## The minimum direct gaps of crystals of two elements, as calculated

Here are 8 crystals of two elements with their minimum direct gaps, calculated with rSCAN using VASP. These calculations start from structures that had already been relaxed with LDA. Keep in mind that the mean atomic mass comes from the formula, not from the calculations.

| crystal | minimum direct gap (eV) | mean atomic mass (u) |
|---|---|---|
| SiGe7 (P3m1) | 0.419 | 67.06 |
| SiGe3 (P6_3mc) | 0.571 | 61.49 |
| FeAs2 (Pnnm) | 0.703 | 68.56 |
| ScN (rock salt) | 1.175 | 29.48 |
| Ga2O3 (R-3c) | 3.991 | 37.49 |
| Si3N4 (I-43d) | 4.963 | 20.04 |
| Si3N4 (P6_3/m) | 5.251 | 20.04 |
| Si3N4 (P31c) | 5.421 | 20.04 |

Crystals with a higher mean atomic mass mostly have a smaller minimum direct gap, though not in every case. FeAs2 and SiGe7 go the other way. The mean atomic mass is 68.56 u for FeAs2 and 67.06 u for SiGe7, so higher for FeAs2, but the minimum direct gap of FeAs2 is larger, 0.703 eV against 0.419 eV. Taking the 4 crystals that contain nitrogen, the mean minimum direct gap is 4.203 eV, against 1.421 eV for the rest. Looking at minimum direct gap, Si3N4 (P31c) comes out highest at 5.421 eV and SiGe7 lowest at 0.419 eV.